Using PBEsol calculations run in the unnamed plane-wave code, the work function, density of states near the Fermi level, surface energy and mean nearest-neighbour distance were determined for 8 films that contain boron. The results are shown below.

| crystal | crystal structure | film | work function (eV) | DOS within 0.2 eV of the Fermi level (states/eV per atom) | surface energy (J/m²) | mean nearest-neighbour distance (Å) |
|---|---|---|---|---|---|---|
| CoNiB(010) | Ima2 | 9.8 Å | 4.4 | 0.95 | 3.26 | 2.014 |
| FeNiB(010) | Ima2 | 5.0 Å | 4.1 | 0.88 | 3.26 | 2.005 |
| LaNiBN(001) | P4/nmm | 14.7 Å | 2.2 | 0.52 | 0.98 | 1.895 |
| TiB2(11-20) | P6/mmm | 9.1 Å | 4.6 | 0.46 | 4.43 | 1.925 |
| Ta2BP(11-20) | R-3m | 10.0 Å | 4.5 | 0.38 | 2.72 | 2.279 |
| Th3B2C3(110) | P2/m | 5.2 Å | 2.4 | 0.33 | 1.15 | 1.970 |
| Lu2AlGaB8(010) | Amm2 | 13.8 Å | 4.3 | 0.27 | 2.97 | 1.952 |
| AlB2PN2(100) | Imm2 | 6.4 Å | 4.3 | 0.08 | 2.13 | 1.532 |

On the whole, the work function follows the surface energy, with crystals of higher surface energy mostly showing a larger work function. The trend does not hold for every pair. For FeNiB(010) the surface energy is 3.26 J/m², higher than the 2.72 J/m² of Ta2BP(11-20), but the work function of FeNiB(010) is 4.1 eV, which is smaller than the 4.5 eV found for Ta2BP(11-20). At 4.6 eV, the work function of TiB2(11-20) is largest among these crystals, and at 2.2 eV, that of LaNiBN(001) is smallest.